The density, band gap and lattice parameter a of 11 crystals of space group R-3 that contain oxygen are listed in the table below. All values were calculated with PBE+D3 in CP2K.

| crystal | density (g/cm³) | band gap (eV) | a (Å) |
|---|---|---|---|
| AgBiO3 | 8.0 | 0.0 | 5.801 |
| TeSO6 | 5.2 | 0.9 | 4.741 |
| In2O3 | 6.6 | 1.0 | 5.630 |
| LiBiO3 | 6.9 | 1.0 | 5.543 |
| Ba2BiSbO6 | 7.1 | 1.5 | 6.195 |
| Ga2InBiO6 | 7.5 | 1.7 | 5.416 |
| AsHO3 | 4.6 | 2.2 | 4.671 |
| ZnCdC2O6 | 4.6 | 3.1 | 4.854 |
| MgCdC2O6 | 4.0 | 3.5 | 4.859 |
| La2AlGaO6 | 6.8 | 4.4 | 5.490 |
| CaMgC2O6 | 2.8 | 5.1 | 4.860 |

A broad positive relation between density and lattice parameter a is seen: the crystals with a higher density mostly show a larger lattice parameter a. Counter to the trend, TeSO6 shows a lattice parameter a of 4.741 Å, which is smaller than the 4.860 Å found for CaMgC2O6, even though TeSO6 has the higher density (5.2 g/cm³ against 2.8 g/cm³). The lattice parameter a is largest for Ba2BiSbO6 (6.195 Å) and smallest for AsHO3 (4.671 Å).